Reading a table of crystals of space group I4/mmm that contain carbon: lattice parameter c and Fermi velocity

The lattice parameter c and Fermi velocity of 6 crystals of space group I4/mmm that contain carbon appear in the table that follows. They come from calculations with r2SCAN, carried out in VASP.

| crystal | c (Å) | mean Fermi velocity (×10⁵ m/s) |
|---|---|---|
| LuC2 | 6.03 | 10.52 |
| YC2 | 6.18 | 9.66 |
| GdC2 | 6.26 | 8.36 |
| LaC2 | 6.57 | 7.55 |
| PaC2 | 6.10 | 3.99 |
| KC2 | 7.30 | 1.06 |

Of all the crystals listed, LuC2 has the highest Fermi velocity (10.52 ×10⁵ m/s) and KC2 the lowest (1.06 ×10⁵ m/s). As a general tendency, where the Fermi velocity is higher, the lattice parameter c is smaller. Compare GdC2 with PaC2. The Fermi velocity of GdC2 is higher (8.36 ×10⁵ m/s against 3.99 ×10⁵ m/s), while its lattice parameter c is larger (6.26 Å against 6.10 Å).